# A comparison of density, mean nearest-neighbour distance and formation energy across crystals that contain nitrogen

For 10 crystals that contain nitrogen, the density, mean nearest-neighbour distance and formation energy were calculated with WC, using SIESTA 5.4.2, and the results are collected in the following table. The column of mean atomic mass is obtained from the formula of each crystal rather than from the calculations.

```
crystal     structure  density (g/cm³)  mean nearest-neighbour distance (Å)  mean atomic mass (u)  formation energy (eV/atom)
ZrW2N3           Immm           12.944                                2.165                  83.5                      −0.885
Hf3Nb2MoN6      P-3m1           11.396                                2.212                  75.1                      −1.660
TaNb3N4          Pmm2            9.945                                2.213                  64.5                      −1.520
TaNb2VN4         Pmm2            9.629                                2.162                  59.2                      −1.564
Zr2HfN3          P2/m            9.477                                2.258                  67.2                      −2.166
Ti4Mo3N7         C2/m            7.084                                2.086                  41.2                      −1.547
TiNbN2           Imma            6.966                                2.137                  42.2                      −1.781
Ga5InN6            Cm            6.207                                1.969                  45.6                      −0.633
ScAlGaInN4       P2/m            6.150                                2.146                  39.1                      −0.958
Al5GaN6          P31m            3.728                                1.901                  24.1                      −1.502
```

The mean nearest-neighbour distance ranges from 1.901 Å for Al5GaN6 to 2.258 Å for Zr2HfN3. As a rule, though with some exceptions, the crystals with a higher mean atomic mass are also those with a larger mean nearest-neighbour distance. Ga5InN6 departs from this tendency. Its mean atomic mass is higher than that of ScAlGaInN4 (45.6 u against 39.1 u), yet its mean nearest-neighbour distance is smaller (1.969 Å against 2.146 Å).